Values for change in volume per atom and distance to the site's neighbours of 10 point defects in crystals that contain chromium come from MACE-MPA-0 calculations run in MACE.

```json
[
  {"crystal": "Cr2O3", "crystal structure": "R-3c", "defect": "Mn-doped, cell of 40 atoms", "change in volume (%)": 0.8, "mean distance to neighbours (Å)": 2.1336},
  {"crystal": "KCrP2S7", "crystal structure": "C2", "defect": "4.76% As", "change in volume (%)": 0.5, "mean distance to neighbours (Å)": 2.2369},
  {"crystal": "CrMo3N4", "crystal structure": "P-3m1", "defect": "In-doped, cell of 32 atoms", "change in volume (%)": 2.7, "mean distance to neighbours (Å)": 2.2376},
  {"crystal": "CrCo2Si", "crystal structure": "Heusler", "defect": "Fe-doped, cell of 32 atoms", "change in volume (%)": -0.3, "mean distance to neighbours (Å)": 2.4203},
  {"crystal": "MgMnCr4Se8", "crystal structure": "F-43m", "defect": "Co-doped, cell of 28 atoms", "change in volume (%)": -1.8, "mean distance to neighbours (Å)": 2.4550},
  {"crystal": "CrSb2", "crystal structure": "Pnnm", "defect": "Si-doped, cell of 24 atoms", "change in volume (%)": -1.9, "mean distance to neighbours (Å)": 2.6167},
  {"crystal": "V3Cr", "crystal structure": "Fm-3m", "defect": "Ta-doped, cell of 32 atoms", "change in volume (%)": 1.4, "mean distance to neighbours (Å)": 2.6195},
  {"crystal": "LaCrO3", "crystal structure": "R-3c", "defect": "Pb-doped, cell of 40 atoms", "change in volume (%)": -0.2, "mean distance to neighbours (Å)": 2.7576},
  {"crystal": "NbCrP", "crystal structure": "Pnma", "defect": "12.5% Zr", "change in volume (%)": 1.3, "mean distance to neighbours (Å)": 2.8365},
  {"crystal": "NbCr2", "crystal structure": "cubic Laves", "defect": "25% Ta", "change in volume (%)": -0.3, "mean distance to neighbours (Å)": 2.9112}
]
```

I see no consistent link between the distance to the site's neighbours and the change in volume per atom in these data. The distance to the site's neighbours of KCrP2S7 with 4.76% As and In-doped CrMo3N4 is nearly the same, 2.2369 Å vs 2.2376 Å, while the change in volume per atom is 0.5 % vs 2.7 %. The largest change in volume per atom belongs to In-doped CrMo3N4 (2.7 %) and the smallest to Si-doped CrSb2 (-1.9 %).